This table covers 9 single layers that contain selenium. For each of them it gives the effective electron mass, energy above the bulk and effective hole mass. The values come from LDA calculations run in VASP.

```
crystal  electron mass (mₑ)  energy above the bulk (J/m²)  hole mass (mₑ)
GaSe                  0.145                          0.15            2.98
Ga2TeSe               0.147                          0.16            0.18
InSe                  0.166                          0.17            4.06
In2TeSe               0.159                          0.17            0.20
WSe2                  0.572                          0.21            0.45
SnSe2                 0.310                          0.22            0.33
WSeS                  0.659                          0.22            0.47
HfSe2                 0.286                          0.23            0.15
PtSnSe4               0.440                          0.30            0.39
```

The energy above the bulk ranges from 0.15 J/m² for GaSe to 0.30 J/m² for PtSnSe4. The table shows a tendency. A larger effective electron mass usually comes with a higher energy above the bulk. WSe2 does not fit this pattern when set beside HfSe2. Its effective electron mass is larger, 0.572 mₑ against 0.286 mₑ. Its energy above the bulk is lower, 0.21 J/m² against 0.23 J/m².